**The Debye temperature, longitudinal speed of sound, elastic constant C44 and elastic constant C11 of crystals of space group P3m1 that contain sulfur**

Calculated with PBEsol in VASP 6.6.1, the Debye temperature, longitudinal speed of sound, elastic constant C44 and elastic constant C11 of 12 crystals of space group P3m1 that contain sulfur are set out below.

| crystal | elastic Debye temperature (K) | longitudinal speed of sound (km/s) | C44 (GPa) | C11 (GPa) |
|---|---|---|---|---|
| Ga2CS | 450 | 5.87 | 34.94 | 218.88 |
| MgGeSnS3 | 367 | 5.36 | 50.20 | 118.18 |
| Sc2CS | 327 | 6.19 | 17.24 | 109.80 |
| MgBeCdS3 | 300 | 5.28 | 13.75 | 89.46 |
| Mg3CdSeS3 | 271 | 5.03 | 15.01 | 80.88 |
| Zn3TeSeS | 270 | 4.36 | 23.89 | 106.63 |
| Zn3Te2S | 249 | 4.10 | 22.29 | 94.24 |
| Mg3HgTe2S2 | 196 | 3.76 | 11.74 | 66.43 |
| Cd6TeSe3S2 | 180 | 3.61 | 12.64 | 71.91 |
| ZnHgTeS | 164 | 3.21 | 13.47 | 63.17 |
| Cd3Hg3Se5S | 162 | 3.27 | 12.29 | 72.93 |
| Cd2HgTe2S | 159 | 3.18 | 12.12 | 68.26 |

At 6.19 km/s, the longitudinal speed of sound of Sc2CS is the highest in the table. The longitudinal speed of sound of Cd2HgTe2S, at 3.18 km/s, is the lowest. Crystals with a higher Debye temperature tend to have a higher longitudinal speed of sound as well. One departure from the tendency involves Ga2CS and Sc2CS. Although Ga2CS has the higher Debye temperature of the two, at 450 K against 327 K, its longitudinal speed of sound of 5.87 km/s is lower than the 6.19 km/s of Sc2CS. Averaged over the 4 crystals that contain mercury, the longitudinal speed of sound is 3.35 km/s. For the others the mean is 4.98 km/s.